Calculations with RPBE in VASP have given us the volume per atom and density of 6 crystals that contain molybdenum, which are set out in the table below. The column for mean atomic mass is derived from the formulas alone and required no calculation.

```
crystal                    volume per atom (Å³)  density (g/cm³)  mean atomic mass (u)
NiPdIrWMo (P-3m1)                         14.92             14.2                   127
NiPdIrWMo (Cm)                            14.93             14.2                   127
MoAs2 (fluorite)                          19.61              6.9                    82
BaMoO3 (cubic perovskite)                 13.82              6.8                    56
MoSi2 (P6_222)                            13.69              6.2                    51
MoSi2 (I4/mmm)                            13.73              6.1                    51
```

On the whole, crystals with a larger volume per atom also tend to have a higher mean atomic mass, although the trend is not without exceptions. Against this trend, MoAs2 combines a larger volume per atom than NiPdIrWMo (P-3m1) (19.61 Å³ versus 14.92 Å³) with a mean atomic mass that is lower (82 u versus 127 u). The volume per atom ranges from 13.69 Å³ for MoSi2 (P6_222) up to 19.61 Å³ for MoAs2.